**The volume per atom, density, maximum zone-centre phonon frequency without LO shift and minimum direct gap of crystals of space group P-3m1 from calculations**

This table gives calculated volume per atom, density, maximum zone-centre phonon frequency without LO shift and minimum direct gap for 11 crystals of space group P-3m1. All values come from WC calculations that we run in SIESTA.

\begin{tabular}{lrrrr}
\hline
crystal & volume per atom (Å³) & density (g/cm³) & max. phonon at Γ, no LO shift (cm⁻¹) & minimum direct gap (eV) \\
\hline
YIn2N3 & 13.3 & 7.5 & 564.2 & 0.868 \\
Cs2PtC2 & 27.7 & 5.8 & 1804.9 & 1.300 \\
GaInCu2O4 & 12.5 & 6.2 & 728.5 & 0.894 \\
Rb2PtC2 & 25.5 & 5.1 & 1796.0 & 1.113 \\
La2O3 & 16.1 & 6.7 & 441.0 & 3.896 \\
CsLi3S2 & 31.3 & 1.9 & 680.9 & 2.857 \\
CaCd2As2 & 23.6 & 5.8 & 192.6 & 0.316 \\
Sr3ZrTi2O9 & 12.6 & 5.2 & 851.4 & 2.377 \\
Mg3SO2 & 12.1 & 3.1 & 538.4 & 0.243 \\
K2PtC2 & 23.4 & 4.2 & 1799.1 & 0.957 \\
RbAgI2 & 36.1 & 5.1 & 99.7 & 2.340 \\
\hline
\end{tabular}

For this set of crystals, knowing the maximum zone-centre phonon frequency without LO shift tells us little about the density. The series K2PtC2 1799.1 cm⁻¹, Rb2PtC2 1796.0 cm⁻¹, Cs2PtC2 1804.9 cm⁻¹ replaces one element by the next one down its group, yet the maximum zone-centre phonon frequency without LO shift does not change in one direction throughout. For the maximum zone-centre phonon frequency without LO shift, we find a mean of 1800.0 cm⁻¹ among the 3 crystals that contain carbon and a mean of 512.1 cm⁻¹ among the others. At 1804.9 cm⁻¹, the maximum zone-centre phonon frequency without LO shift of Cs2PtC2 is the highest maximum zone-centre phonon frequency without LO shift in the table. The lowest maximum zone-centre phonon frequency without LO shift belongs to RbAgI2, with 99.7 cm⁻¹.